### Calculated change in volume per atom and distance to the site's neighbours for point defects in crystals that contain barium

The change in volume per atom and distance to the site's neighbours shown here for 19 point defects in crystals that contain barium were obtained by calculation, with r2SCAN as the method and the unnamed code as the program.

| crystal | crystal structure | defect | change in volume (%) | mean distance to neighbours (Å) |
|---|---|---|---|---|
| BaO2 | I4/mmm | Si-doped, cell of 24 atoms | 7.1 | 1.654 |
| Ba2TaAlO6 | Fm-3m | Cd-doped, cell of 40 atoms | 3.9 | 2.126 |
| BaO | NiAs type | 4.17% Br | 3.2 | 3.086 |
| Ba3V2O8 | R-3m | Ti-doped, cell of 26 atoms | 1.4 | 1.805 |
| Ba4Zr3O10 | I4/mmm | Cs-doped, cell of 34 atoms | 1.4 | 2.988 |
| BaMg2Ge2 | I4/mmm | Sn-doped, cell of 25 atoms | 1.2 | 2.839 |
| BaAgSeF | P4/nmm | Rb-doped, cell of 32 atoms | 1.1 | 2.794 |
| BaCaTi2O6 | Amm2 | Cs-doped, cell of 40 atoms | 0.9 | 2.928 |
| BaY2O4 | spinel | Cs-doped, cell of 56 atoms | 0.8 | 2.664 |
| BaSnP2O8 | C2/m | 12.5% Si | 0.7 | 1.620 |
| Ba2SrSi6 | P-1 | Rb-doped, cell of 36 atoms | 0.6 | 3.723 |
| Ba3BPO3 | P6_3/mmc | Si-doped, cell of 48 atoms | 0.4 | 3.489 |
| BaCu6As2 | P4/mmm | Ge-doped, cell of 36 atoms | 0.1 | 2.439 |
| Ba2ZrTiO6 | Pmm2 | V-doped, cell of 40 atoms | −0.3 | 1.956 |
| Ba2ZrHfO6 | P4/mmm | Nb-doped, cell of 40 atoms | −0.6 | 2.050 |
| BaZnCuAs2 | I-4m2 | 20% Ni | −0.9 | 2.315 |
| Ba2MgGa7 | P-4m2 | 10% La | −0.9 | 3.479 |
| BaMoO3 | cubic perovskite | K-doped, cell of 40 atoms | −1.0 | 2.849 |
| BaIn9Ir2 | P6/mmm | Fe-doped, cell of 24 atoms | −1.3 | 2.734 |

The change in volume per atom spans from −1.3 % for Fe-doped BaIn9Ir2 up to 7.1 % for Si-doped BaO2. Between the change in volume per atom and the distance to the site's neighbours there is no clear relation in this table.